**Table of density of states near the Fermi level and Fermi velocity for crystals that contain gold**

The table lists the density of states near the Fermi level and Fermi velocity of 13 crystals that contain gold, calculated with PBE in FLEUR. The structures used here are those relaxed with r2SCAN. The mean atomic mass is not calculated but follows from the formula.

```
crystal      structure  mean atomic mass (u)  DOS within 0.2 eV of the Fermi level (states/eV per atom)  mean Fermi velocity (×10⁵ m/s)
MgAg2Au        Heusler                 109.3                                                      0.296                            12.4
AuSn         NiAs type                 157.8                                                      0.324                            11.4
InCuAu    half-Heusler                 125.1                                                      0.402                            10.8
MgAuSn    half-Heusler                 113.3                                                      0.341                            10.0
MgAu            P4/nmm                 110.6                                                      0.352                             9.3
CuAu2Sn          P-6m2                 144.0                                                      0.346                             9.3
GaAuTe2           C2/m                 130.5                                                      0.496                             8.3
InAuBi    half-Heusler                 173.6                                                      0.612                             8.0
InAuPdSn         F-43m                 134.2                                                      0.518                             7.5
AuPd2Sn          P-6m2                 132.1                                                      0.332                             6.6
InAuPdBi         F-43m                 156.8                                                      0.848                             5.1
AuBr         rock salt                 138.4                                                      0.407                             4.4
TiAu            P4/nmm                 122.4                                                      0.523                             4.0
```

The highest density of states near the Fermi level belongs to InAuPdBi (0.848 states/eV per atom), the lowest density of states near the Fermi level to MgAg2Au (0.296 states/eV per atom). As a rule, the Fermi velocity is lower where the density of states near the Fermi level is higher. The tendency fails for InCuAu compared with AuPd2Sn: density of states near the Fermi level 0.402 states/eV per atom against 0.332 states/eV per atom, yet Fermi velocity 10.8 ×10⁵ m/s against 6.6 ×10⁵ m/s, so its Fermi velocity is higher despite its higher density of states near the Fermi level. InCuAu and AuBr are close in density of states near the Fermi level, at 0.402 states/eV per atom and 0.407 states/eV per atom, yet far apart in Fermi velocity, at 10.8 ×10⁵ m/s and 4.4 ×10⁵ m/s. Crystals that contain indium (4 in the table) average 0.595 states/eV per atom in density of states near the Fermi level, the remaining ones 0.380 states/eV per atom.